**Computed values for iodine-doped crystals: change in volume per atom, substitution energy, distance to the site's neighbours and maximum gap near the Fermi level**

This table gives calculated values of the change in volume per atom, substitution energy, distance to the site's neighbours and maximum gap near the Fermi level for 16 iodine-doped crystals. The calculations were carried out with r2SCAN+rVV10 in the unnamed code.

| crystal | crystal structure | defect | change in volume (%) | substitution energy (eV) | mean distance to neighbours (Å) | max. gap near the Fermi level (eV) |
|---|---|---|---|---|---|---|
| HfCu2Se3 | C2/m | I-doped, cell of 24 atoms | 3.06 | 1.646 | 2.937 | 0.810 |
| GeS2 | P4_2/nmc | I-doped, cell of 24 atoms | 5.75 | 1.536 | 2.709 | 1.183 |
| Cu3AsS4 | Pmn2_1 | I-doped, cell of 32 atoms | 3.50 | 1.119 | 2.713 | 1.013 |
| GeAs2Te4 | R-3m | I-doped, cell of 28 atoms | 2.02 | 0.121 | 3.115 | 0.386 |
| SnSb2Te4 | R-3m | I-doped, cell of 28 atoms | 1.23 | 0.156 | 3.217 | 0.470 |
| GeSb2Te4 | R3m | I-doped, cell of 28 atoms | 1.19 | 0.158 | 3.194 | 0.262 |
| GeS | Pnma | I-doped, cell of 32 atoms | 2.28 | 1.516 | 2.949 | 1.174 |
| SnS2 | CdI2 type | I-doped, +1.6% biaxial strain in the (0001) plane, cell of 27 atoms | 5.05 | 0.660 | 3.009 | 1.700 |
| WMoS4 | P-6m2 | I-doped, cell of 24 atoms | 3.11 | 2.563 | 2.807 | 0.709 |
| Hf2PtS6 | P-3m1 | I-doped, cell of 36 atoms | 2.10 | 1.125 | 2.927 | 0.843 |
| Ge4SnTe4Se | R3m | I-doped, cell of 30 atoms | -0.08 | 0.516 | 3.075 | 0.457 |
| Pb3SeS2 | I4/mmm | I-doped, cell of 30 atoms | 2.09 | 0.806 | 3.256 | 0.652 |
| Ag3SeNO3 | R3c | I-doped, cell of 32 atoms | 2.12 | 2.565 | 1.925 | 0.959 |
| Ga2TeS2 | I4_1md | I-doped, cell of 30 atoms | 1.65 | 1.076 | 2.665 | 2.008 |
| InS | Pnnm | I-doped, cell of 32 atoms | 0.36 | 1.252 | 3.031 | 0.852 |
| K2BrClO6 | R3m | I-doped, cell of 40 atoms | 1.74 | -1.257 | 1.814 | 3.923 |

In general, the distance to the site's neighbours is smaller where the maximum gap near the Fermi level is larger, with some exceptions. Not every pair follows this rule. With 1.700 eV against 0.709 eV, I-doped SnS2 has a larger maximum gap near the Fermi level than I-doped WMoS4, but its distance to the site's neighbours is larger: 3.009 Å compared with 2.807 Å. All defects considered here are neutral. Their energies are given for atoms exchanged with the pure elements.